Here are 8 crystals of space group Cmc2_1 that contain tellurium. The mean nearest-neighbour distance, effective electron mass, effective hole mass and band gap in each row come from PBEsol calculations run in VASP.

```
crystal      mean nearest-neighbour distance (Å)  electron mass (mₑ)  hole mass (mₑ)  band gap (eV)
Cs2Te3                                    3.2154                0.57             0.6            0.5
Mg3TeSe2                                  2.6083                0.18             0.5            2.4
Zn3TeS2                                   2.3778                0.14             0.4            1.8
Ba2InSbTe5                                2.9844                0.16             0.4            0.6
Zn3Te2S                                   2.4304                0.11             0.3            1.5
MgZnCdTeSe2                               2.5472                0.11             0.3            1.1
Zn2CdTe3                                  2.6595                0.08             0.2            1.0
ZnCd2Te3                                  2.6915                0.07             0.2            0.8
```

The effective electron mass ranges from 0.07 mₑ for ZnCd2Te3 up to 0.57 mₑ for Cs2Te3. Crystals with a larger effective electron mass mostly have a larger effective hole mass too. Split the table: 5 crystals contain zinc. Their mean effective electron mass is 0.10 mₑ, against 0.30 mₑ for the rest.